Calculation results for point defects in crystals that contain hafnium, change in volume per atom, distance to the site's neighbours and gap between filled and empty levels

Calculations with PBEsol in VASP 6.6.1 gave the change in volume per atom, distance to the site's neighbours and gap between filled and empty levels of 17 point defects in crystals that contain hafnium. These values are collected in the table.

| crystal | crystal structure | defect | change in volume (%) | mean distance to neighbours (Å) | gap between filled and empty levels (eV) |
|---|---|---|---|---|---|
| HfPtSi | Pnma | 25% Ag | 1.4 | 2.8432 | 0.000 |
| ZrHf3Se8 | P-4m2 | 6.25% Cl | −1.1 | 2.6998 | 0.000 |
| HfPdSi | Pnma | 12.5% As | 0.6 | 2.6760 | 0.000 |
| HfTi3O8 | Pm | P-doped, cell of 24 atoms | −1.9 | 2.6356 | 0.839 |
| ZrHfO4 | P-4m2 | 25% Y | 2.5 | 2.2886 | 0.000 |
| Zr3HfO8 | Pmm2 | F-doped, cell of 24 atoms | 1.8 | 2.2128 | 0.000 |
| Sr2HfSnO6 | I4/m | Pb-doped, cell of 40 atoms | 1.2 | 2.1323 | 2.946 |
| HfO2 | P4_2/mnm | N-doped, cell of 24 atoms | 0.8 | 2.1265 | 0.620 |
| Ba2ZrHfO6 | P4/mmm | Sn-doped, cell of 40 atoms | −0.2 | 2.0798 | 3.331 |
| HfSiC2 | P3m1 | Al-doped, cell of 36 atoms | 0.9 | 2.0794 | 0.000 |
| HfTiO4 | P2_1/m | 6.25% F | 0.5 | 2.0195 | 0.070 |
| HfSnO4 | Cmmm | Ga-doped, cell of 24 atoms | −1.6 | 2.0166 | 0.000 |
| HfSi4GeN8 | F-43m | 6.25% O | 0.8 | 1.9672 | 0.000 |
| Hf3Si3N8 | C2 | Ge-doped, cell of 28 atoms | 1.3 | 1.9375 | 1.735 |
| ZrHf3O8 | I-42m | Ti-doped, cell of 24 atoms | −0.3 | 1.8795 | 3.353 |
| HfSiO4 | I4_1/amd | 25% Re | 4.8 | 1.8779 | 0.294 |
| ZrHfSi2O8 | I-4m2 | Ge-doped, cell of 36 atoms | 1.3 | 1.7319 | 4.746 |

The change in volume per atom is largest for HfSiO4 with 25% Re and smallest for P-doped HfTi3O8. The values are 4.8 % and −1.9 %. Knowing the change in volume per atom of a crystal in this table says little about its distance to the site's neighbours. Of the crystals listed, 7 contain silicon. Their change in volume per atom averages 1.6 %, against 0.2 % for the others.